# Longitudinal speed of sound and volume per atom of crystals that contain magnesium

Using SIESTA at the LDA level, we have calculated the longitudinal speed of sound and volume per atom of 9 crystals that contain magnesium, and the table below sets them side by side.

```
crystal,longitudinal speed of sound (km/s),volume per atom (Å³)
MgNi2Sn (Heusler),5.3,13.740
Mg4SiGe (P4/mmm),6.9,20.971
Mg8SiGe3 (Pm-3m),6.5,21.037
CaMg3Se4 (Pm-3m),5.4,21.251
CaMgSe2 (P4/mmm),5.2,22.394
MgHgS2 (P3m1),4.0,23.286
Mg2SeS (Cm),5.2,24.051
MgCdGe2As4 (I-4),4.5,24.597
Mg2ZnHgTe3S (Pmm2),3.6,28.830
```

We can see a general tendency here: where the volume per atom is larger, the longitudinal speed of sound is mostly lower. Looking closely, Mg8SiGe3 and MgNi2Sn do not fit the pattern. The volume per atom is 21.037 Å³ for Mg8SiGe3 and 13.740 Å³ for MgNi2Sn, while the longitudinal speed of sound is 6.5 km/s for Mg8SiGe3 and 5.3 km/s for MgNi2Sn, so the longitudinal speed of sound of Mg8SiGe3 is higher. Of the crystals in the table, Mg2ZnHgTe3S has the largest volume per atom, 28.830 Å³, and MgNi2Sn the smallest, 13.740 Å³. A similar volume per atom does not guarantee a similar longitudinal speed of sound. For Mg4SiGe and CaMg3Se4 the volume per atom is 20.971 Å³ and 21.251 Å³, but the longitudinal speed of sound is 6.9 km/s and 5.4 km/s. Among the crystals, 3 contain sulfur. Their volume per atom averages 25.389 Å³, and that of the others averages 20.665 Å³.